I calculated the effective hole mass and effective electron mass for 13 crystals that contain scandium with PBE, using SIESTA 5.4.2, and put the results in the table below. The crystal structures were relaxed beforehand with a different method, r2SCAN. The values for mean atomic mass follow from the formula alone and weren't calculated.

| crystal | structure | hole mass (mₑ) | electron mass (mₑ) | mean atomic mass (u) |
|---|---|---|---|---|
| Sc2GeTe2Se2 | I-4m2 | 0.268 | 0.478 | 82 |
| ScPb2SbO6 | P4/mmm | 0.607 | 0.301 | 68 |
| Ba2ScTaO6 | Amm2 | 1.647 | 0.630 | 60 |
| ScTaSn2O6 | Amm2 | 0.583 | 0.388 | 56 |
| ScTaO4 | I4_1/a | 1.698 | 1.647 | 48 |
| ScTaGe2O6 | Amm2 | 0.842 | 0.575 | 47 |
| LaScO3 | cubic perovskite | 0.739 | 0.753 | 46 |
| ScInO3 | R-3c | 0.783 | 0.356 | 42 |
| Sc3InN4 | P2_1/m | 0.570 | 0.445 | 38 |
| ScNbO4 | Cmmm | 2.024 | 0.834 | 34 |
| Sc2Al2InN5 | C2/c | 0.518 | 0.462 | 33 |
| ScAlO3 | R3c | 1.148 | 3.256 | 24 |
| ScAlO3 | R-3 | 2.034 | 2.458 | 24 |

The effective hole mass ranges from 0.268 mₑ for Sc2GeTe2Se2 up to 2.034 mₑ for ScAlO3 (R-3). There is a general tendency for the effective electron mass to be larger where the effective hole mass is larger, with some exceptions.

A case that breaks the pattern is ScPb2SbO6. Its effective hole mass is larger than that of Sc2GeTe2Se2 (0.607 mₑ vs. 0.268 mₑ), and still its effective electron mass is smaller, 0.301 mₑ against 0.478 mₑ for Sc2GeTe2Se2. The 10 crystals that contain oxygen have a mean effective hole mass of 1.210 mₑ. The rest come to 0.452 mₑ. ScNbO4 and ScAlO3 (R-3) are practically tied on effective hole mass (2.024 mₑ vs. 2.034 mₑ), while the effective electron mass differs clearly (0.834 mₑ vs. 2.458 mₑ).